A table of bromine-doped crystals with their change in volume per atom, maximum gap near the Fermi level and distance to the site's neighbours

The values in the table were not taken from experiment but calculated with PBE+D3(BJ) in GPAW: they gave the change in volume per atom, maximum gap near the Fermi level and distance to the site's neighbours of 21 bromine-doped crystals.

| crystal | crystal structure | defect | change in volume (%) | max. gap near the Fermi level (eV) | mean distance to neighbours (Å) |
|---|---|---|---|---|---|
| GaSe | P6_3/mmc | Br-doped, +2.4% biaxial strain in the (0001) plane, cell of 32 atoms | −0.5 | 0.3 | 2.6778 |
| HfSe2 | CdI2 type | Br-doped, −0.5% biaxial strain in the (0001) plane, cell of 27 atoms | 0.6 | 0.4 | 2.8000 |
| MoTeSe | P-6m2 | Br-doped, cell of 24 atoms | 0.7 | 0.4 | 2.6417 |
| ZrSnSe2S2 | P3m1 | Br-doped, cell of 24 atoms | 2.2 | 0.4 | 2.8752 |
| Sn4Se5S3 | Cm | Br-doped, cell of 24 atoms | 2.5 | 0.4 | 2.8937 |
| MoSeS | P6_3mc | Br-doped, cell of 24 atoms | 1.1 | 0.4 | 2.6090 |
| W2TeS3 | Pmn2_1 | Br-doped, cell of 24 atoms | −1.4 | 0.5 | 2.6489 |
| MoSe2 | P6_3/mmc | Br-doped, cell of 24 atoms | −0.1 | 0.5 | 2.6135 |
| Sn2SeS3 | P3m1 | Br-doped, cell of 24 atoms | 2.0 | 0.5 | 2.8668 |
| W3Se2S4 | P3m1 | Br-doped, cell of 36 atoms | 0.7 | 0.5 | 2.6414 |
| HfSnSeS3 | P3m1 | Br-doped, cell of 24 atoms | 0.7 | 0.5 | 2.7773 |
| Mo2SeS3 | P3m1 | Br-doped, cell of 24 atoms | 0.9 | 0.6 | 2.5996 |
| ZrHfSe2S2 | Pm | Br-doped, cell of 24 atoms | 0.1 | 0.6 | 2.8049 |
| Ga2In2SeS3 | P3m1 | Br-doped, cell of 32 atoms | 1.0 | 0.6 | 2.7839 |
| W3MoSe8 | Pmm2 | Br-doped, cell of 24 atoms | −0.3 | 0.6 | 2.6225 |
| HfS2 | CdI2 type | Br-doped, −3% biaxial strain in the (0001) plane, cell of 27 atoms | 1.2 | 0.7 | 2.7449 |
| PtO2 | CdI2 type | Br-doped, cell of 27 atoms | 12.2 | 0.7 | 2.4770 |
| ZrS2 | CdI2 type | Br-doped, cell of 27 atoms | 1.1 | 0.8 | 2.7978 |
| GaInTeSe | R3m | Br-doped, −2.4% biaxial strain in the (0001) plane, cell of 28 atoms | 0.0 | 0.8 | 2.8248 |
| Ga4Se3S | Pm | Br-doped, cell of 32 atoms | 0.2 | 0.9 | 2.6543 |
| NbCl4 | C2/m | Br-doped, cell of 30 atoms | 1.0 | 1.0 | 2.6653 |

Knowing the change in volume per atom of a crystal in this set did not tell us much about its distance to the site's neighbours. For the 4 entries that contain tin, the mean distance to the site's neighbours came to 2.8533 Å, whereas the other entries gave 2.6828 Å. At one end of the range stood Br-doped Sn4Se5S3, with a distance to the site's neighbours of 2.8937 Å, the largest distance to the site's neighbours in the table. At the other end stood Br-doped PtO2, with 2.4770 Å.